## Band gaps of crystals that contain lanthanum

The following 9 crystals that contain lanthanum are listed with their band gaps, as calculated in VASP 6.6.1 with LAK. Geometry relaxation was done separately, with r2SCAN. Mean atomic mass is fixed by the formula and is not a calculated quantity.

```
crystal     structure  band gap (eV)  mean atomic mass (u)
La2TaNbO8          C2           4.33                 56.64
LaHfAlPbO6      F-43m           3.97                 64.76
LaCuO2           R-3m           2.87                 58.61
KLaSn2O6       P4/mmm           2.75                 51.14
LaSO             Cmce           2.20                 62.32
Ba2LaAu3O7       Pmmm           0.00                 85.88
LaRh3B2        P6/mmm           0.00                 78.21
La3Rh2            R-3           0.00                124.51
LaYRh2As2        Pmm2           0.00                 97.25
```

- Of the crystals listed, 6 contain oxygen. Their mean band gap is 2.69 eV, against 0.00 eV for the others.
- As a tendency, mean atomic mass is lower in crystals whose band gap is larger.
- Against the tendency: band gap 3.97 eV for LaHfAlPbO6 and 2.75 eV for KLaSn2O6, mean atomic mass 64.76 u and 51.14 u. The mean atomic mass of LaHfAlPbO6 is thus higher despite its larger band gap.